Listed here are the maximum shift of a host atom and density of states near the Fermi level of 9 point defects in crystals that contain tantalum. Each value was computed with r2SCAN in VASP 6.6.1.

```json
[
  {"crystal": "Hf4TaC5", "crystal structure": "I4/m", "defect": "Ta-on-Hf antisite, cell of 30 atoms", "max. shift of a host atom (Å)": 0.04, "DOS within 0.4 eV of the Fermi level (states/eV per atom)": 0.2},
  {"crystal": "TaNbVC3", "crystal structure": "P3m1", "defect": "Ta-on-Nb antisite, cell of 24 atoms", "max. shift of a host atom (Å)": 0.10, "DOS within 0.4 eV of the Fermi level (states/eV per atom)": 0.4},
  {"crystal": "Ta2Si", "crystal structure": "I4/mcm", "defect": "Ta vacancy, cell of 23 atoms", "max. shift of a host atom (Å)": 0.17, "DOS within 0.4 eV of the Fermi level (states/eV per atom)": 0.5},
  {"crystal": "HfTi2TaSi8", "crystal structure": "Pm", "defect": "Si vacancy (site 2 of 8), cell of 23 atoms", "max. shift of a host atom (Å)": 0.34, "DOS within 0.4 eV of the Fermi level (states/eV per atom)": 0.3},
  {"crystal": "TaSiAs", "crystal structure": "P4/nmm", "defect": "Si-on-Ta antisite, cell of 24 atoms", "max. shift of a host atom (Å)": 0.10, "DOS within 0.4 eV of the Fermi level (states/eV per atom)": 0.3},
  {"crystal": "HfTiTa2Si8", "crystal structure": "Pm", "defect": "Si vacancy (site 5 of 8), cell of 23 atoms", "max. shift of a host atom (Å)": 0.40, "DOS within 0.4 eV of the Fermi level (states/eV per atom)": 0.3},
  {"crystal": "Hf2TaC3", "crystal structure": "Immm", "defect": "C vacancy (site 2 of 2), cell of 29 atoms", "max. shift of a host atom (Å)": 0.16, "DOS within 0.4 eV of the Fermi level (states/eV per atom)": 0.2},
  {"crystal": "TiTa2NbC4", "crystal structure": "R3m", "defect": "Ti-on-Ta antisite (site 2 of 2), cell of 32 atoms", "max. shift of a host atom (Å)": 0.02, "DOS within 0.4 eV of the Fermi level (states/eV per atom)": 0.3},
  {"crystal": "TaNbCN", "crystal structure": "R3m", "defect": "N vacancy, cell of 27 atoms", "max. shift of a host atom (Å)": 0.08, "DOS within 0.4 eV of the Fermi level (states/eV per atom)": 0.3}
]
```

The maximum shift of a host atom is largest for the Si vacancy in HfTiTa2Si8 (0.40 Å) and smallest for the Ti-on-Ta antisite in TiTa2NbC4 (0.02 Å). Knowing the density of states near the Fermi level of a crystal here says little about its maximum shift of a host atom. The mean maximum shift of a host atom is 0.08 Å for the 5 crystals that contain carbon and 0.25 Å for the rest.